Crystals that contain sodium compared by band gaps

This table brings together 11 crystals that contain sodium and their band gaps. The numbers come from mBJ calculations run in VASP 6.6.1. The structures used here come from an earlier relaxation with PBEsol. The mean atomic mass is fixed by the formula, so it is not a calculated result like the rest.

| crystal | mean atomic mass (u) | band gap (eV) |
|---|---|---|
| K3Na3Au6As4 (Cm) | 104.24 | 0.9 |
| NaTaO3 (P4/mbm) | 50.39 | 3.8 |
| Na2CaSe2 (Ibam) | 48.80 | 4.1 |
| NaSbS3 (R3c) | 48.19 | 0.7 |
| NaInO2 (R-3m) | 42.45 | 4.3 |
| NaLiNb2O6 (R3) | 31.17 | 3.9 |
| NaAgH2O2 (P2_12_12) | 27.48 | 2.5 |
| Na2InH4ClO4 (P4/nmm) | 22.02 | 6.2 |
| Na2GaH4ClO4 (P4/nmm) | 18.27 | 7.5 |
| Na2AlH4ClO4 (P4/nmm) | 14.70 | 7.8 |
| Na2BH4ClO4 (P4/nmm) | 13.36 | 8.2 |

The band gap ranges from 0.7 eV for NaSbS3 up to 8.2 eV for Na2BH4ClO4. A larger band gap mostly goes with a lower mean atomic mass in this table, although the trend is not strict. Not every crystal fits, though. Na2CaSe2 has a larger band gap than NaAgH2O2 (4.1 eV against 2.5 eV), yet a higher mean atomic mass (48.80 u against 27.48 u). If we split the table, the 4 crystals that contain chlorine come to a mean band gap of 7.4 eV, against 2.9 eV for all others. With only one element changing down its group, the band gap drops steadily: Na2BH4ClO4 8.2 eV, Na2AlH4ClO4 7.8 eV, Na2GaH4ClO4 7.5 eV, Na2InH4ClO4 6.2 eV.